**Volume per atom and effective electron mass across crystals that contain silver**

The rows hold 18 crystals that contain silver. Their volume per atom and effective electron mass are calculated values, obtained with PBEsol in VASP. The mean atomic masses need no calculation. The formulas fix them.

```
crystal                mean atomic mass (u)  volume per atom (Å³)  electron mass (mₑ)
RbY2AgF8 (P2/m)                        43.6                 15.53                0.65
Li4CuAgAu2O4 (Fmm2)                    54.8                 12.64                0.44
Mg2Ag2CS (P4mm)                        51.4                 17.40                0.12
Cs2K3AgTeO2 (P-4m2)                    72.3                 33.23                0.47
Na3AgH4O4 (Cm)                         20.4                 10.30                0.41
AgSiBO4 (I-4)                          30.1                 11.15                0.49
LaTa2AgO7 (I-4m2)                      65.5                 14.51                0.50
Cs2LiAgCl4 (P4mm)                      65.3                 28.88                0.38
Mg3Ag2Se4 (P-43m)                      67.2                 24.80                0.08
Cs2AgBiF6 (Fm-3m)                      69.7                 20.16                0.70
Cs2InAgCl2F4 (I4/mmm)                  63.5                 22.57                0.45
Na3LiAgBr2Cl3 (Imm2)                   45.0                 21.92                0.40
Y2CuAgO4 (P-3m1)                       51.7                 15.60                1.03
Ag2SiO3 (Cmcm)                         48.6                 14.21                0.67
YAgS2 (P3m1)                           65.2                 22.28                0.84
LiAg5I6 (P31m)                        109.0                 33.21                0.19
RbKAlAgF6 (F-43m)                      37.3                 14.90                0.53
CsKAgBiI6 (F-43m)                     125.0                 42.27                0.20
```

The largest volume per atom belongs to CsKAgBiI6 (42.27 Å³), and the smallest volume per atom to Na3AgH4O4 (10.30 Å³). Crystals with a larger volume per atom tend to have a higher mean atomic mass. One exception is Na3LiAgBr2Cl3. Its volume per atom is larger than that of LaTa2AgO7, 21.92 Å³ against 14.51 Å³. Yet its mean atomic mass is lower, 45.0 u against 65.5 u. Of the crystals, 5 contain caesium. Their mean volume per atom is 29.42 Å³, against 17.57 Å³ for the others.

Not every crystal here is known to be makeable. Calculations of this kind cannot tell, and some exist only on paper.